For this part of the report, 8 crystals of three elements were calculated with PBEsol in CP2K 2026.2, and their minimum direct gaps are given in the table. The atomic positions and cell shapes came from an earlier relaxation with r2SCAN+rVV10. No calculation was needed for the mean atomic mass, as it was obtained from the formula of each crystal.

| crystal | structure | mean atomic mass (u) | minimum direct gap (eV) |
|---|---|---|---|
| WMo3Te8 | Pmm2 | 124.37 | 0.85 |
| HfSnO3 | R-3 | 69.04 | 3.12 |
| WMo3S8 | Pmm2 | 60.68 | 1.52 |
| WMoO6 | Pm | 46.97 | 2.39 |
| WMo3Se8 | Pmm2 | 91.95 | 1.16 |
| W3MoS8 | P-6m2 | 75.33 | 1.45 |
| HfPtS4 | P-3m1 | 83.64 | 1.27 |
| W3MoO8 | P-6m2 | 64.62 | 1.24 |

Crystals with a larger minimum direct gap tended to have a lower mean atomic mass. An exception to this was HfSnO3: its minimum direct gap (3.12 eV) was larger than that of WMo3S8 (1.52 eV), but its mean atomic mass (69.04 u) was higher than that of WMo3S8 (60.68 u). Going down the group in the series WMo3S8 1.52 eV, WMo3Se8 1.16 eV, WMo3Te8 0.85 eV, the minimum direct gap fell each time.